Point defects in crystals that contain tantalum, calculated substitution energy, distance to the site's neighbours and change in volume per atom

This page collects calculated substitution energy, distance to the site's neighbours and change in volume per atom for 18 point defects in crystals that contain tantalum. The calculations used r2SCAN+rVV10 in the unnamed code.

```
crystal      crystal structure                      defect  substitution energy (eV)  mean distance to neighbours (Å)  change in volume (%)
ScTaO4                    P2/c  Hf-doped, cell of 24 atoms                      1.88                             2.09                   0.8
TaInO4                    P2/c  Zn-doped, cell of 24 atoms                      3.12                             2.10                  −1.6
LiTaO3                     R3c  Sc-doped, cell of 40 atoms                      0.02                             2.14                   2.6
Ta2GaC                P6_3/mmc   W-doped, cell of 32 atoms                      1.31                             2.14                  −0.4
Ta3N5                     Cmcm  Zr-doped, cell of 48 atoms                      0.58                             2.17                   0.8
Ta5NbN6                     Cm  Zr-doped, cell of 24 atoms                     −1.22                             2.22                   1.2
Ta2O5                     C2/c  Cd-doped, cell of 28 atoms                     12.56                             2.23                   2.7
ZrTa2C3                  P-3m1   V-doped, cell of 24 atoms                      1.86                             2.24                  −2.4
TaMoS4                   P-6m2   W-doped, cell of 24 atoms                      0.21                             2.42                   0.1
TaNbO5                      Pm  Cl-doped, cell of 28 atoms                      3.35                             2.44                   0.7
Ta2MoTe2Se4               P3m1  Cl-doped, cell of 36 atoms                     −0.79                             2.47                  −2.4
TaWMo2S8                  Pmm2  Cl-doped, cell of 24 atoms                      0.75                             2.49                  −1.5
ScTaPb2O6                 Pmm2  Bi-doped, cell of 40 atoms                      1.83                             2.50                  −0.2
TaWSe2S2                  P3m1  Br-doped, cell of 24 atoms                      0.82                             2.61                  −1.3
TaS2                       R3m  Br-doped, cell of 24 atoms                     −0.19                             2.70                   2.0
TaAs                    I4_1md  Bi-doped, cell of 36 atoms                      3.10                             2.74                   1.7
Ta                         bcc   Y-doped, cell of 32 atoms                      2.05                             2.95                   1.3
Ta3Au                    Pm-3n   W-doped, cell of 32 atoms                      0.54                             3.00                  −0.4
```

The substitution energy does not follow the change in volume per atom in any obvious way. The 3 crystals that contain molybdenum have a mean change in volume per atom of −1.3 %. The others average 0.5 %. Defect energies are given for atoms exchanged with the pure elements. The defects themselves are neutral.